### Crystals of space group P4/mmm: calculated volumes per atom

The volumes per atom shown here for 10 crystals of space group P4/mmm were not measured but calculated, with PBE as implemented in SIESTA. Values of the mean atomic mass were taken from the chemical formula and did not come from the calculations.

```json
[
  {"crystal": "Sc3AlN4", "volume per atom (Å³)": 10.89, "mean atomic mass (u)": 27.2},
  {"crystal": "Cr2MoO9", "volume per atom (Å³)": 12.63, "mean atomic mass (u)": 28.7},
  {"crystal": "K2TiMoO6", "volume per atom (Å³)": 12.37, "mean atomic mass (u)": 31.8},
  {"crystal": "K2ZrMoO6", "volume per atom (Å³)": 13.60, "mean atomic mass (u)": 36.1},
  {"crystal": "Li2TiNb", "volume per atom (Å³)": 15.51, "mean atomic mass (u)": 38.7},
  {"crystal": "Sr2TiNbO6", "volume per atom (Å³)": 12.91, "mean atomic mass (u)": 41.2},
  {"crystal": "K2HfMoO6", "volume per atom (Å³)": 13.42, "mean atomic mass (u)": 44.9},
  {"crystal": "TaNbO4F2", "volume per atom (Å³)": 15.51, "mean atomic mass (u)": 47.0},
  {"crystal": "Cs3RbCl4", "volume per atom (Å³)": 33.97, "mean atomic mass (u)": 78.2},
  {"crystal": "LiFePt2", "volume per atom (Å³)": 13.84, "mean atomic mass (u)": 113.2}
]
```

The volume per atom was largest for Cs3RbCl4, at 33.97 Å³, and smallest for Sc3AlN4, at 10.89 Å³. A tendency was apparent for the mean atomic mass to be higher in crystals whose volume per atom was larger. A comparison of K2ZrMoO6 and Sr2TiNbO6 gave a contrary result: K2ZrMoO6 had a larger volume per atom (13.60 Å³, against 12.91 Å³ for Sr2TiNbO6), but its mean atomic mass was lower (36.1 u, against 41.2 u). Another exception involved Li2TiNb and K2HfMoO6. Although Li2TiNb had the larger volume per atom, at 15.51 Å³ against 13.42 Å³ for K2HfMoO6, its mean atomic mass of 38.7 u was lower than the 44.9 u found for K2HfMoO6.